Calculations with PBE in the unnamed code give the minimum direct gap and maximum zone-centre phonon frequency without LO shift for the 9 crystals of space group Fm-3m that contain oxygen in the table below.

\begin{tabular}{lrr}
\hline
crystal & minimum direct gap (eV) & max. phonon at Γ, no LO shift (cm⁻¹) \\
\hline
K2TaAsO6 & 1.73 & 812.43 \\
Ba2ZnMoO6 & 2.35 & 746.21 \\
ZrTiPb2O6 & 2.52 & 789.01 \\
CsLiTa2O6 & 2.12 & 844.53 \\
KYHf2O6 & 2.60 & 867.26 \\
Ba2TiPbO6 & 1.37 & 693.26 \\
Ba2TaAlO6 & 3.64 & 750.98 \\
Sr2HfPbO6 & 2.32 & 773.84 \\
KSn2BiO6 & 1.21 & 787.64 \\
\hline
\end{tabular}

In this table, the minimum direct gap and the maximum zone-centre phonon frequency without LO shift show no clear relation to each other. The maximum zone-centre phonon frequency without LO shift is highest for KYHf2O6, at 867.26 cm⁻¹, and lowest for Ba2TiPbO6, at 693.26 cm⁻¹. If we take the 3 crystals that contain barium, their maximum zone-centre phonon frequency without LO shift averages 730.15 cm⁻¹. For the rest of the table the average is 812.45 cm⁻¹.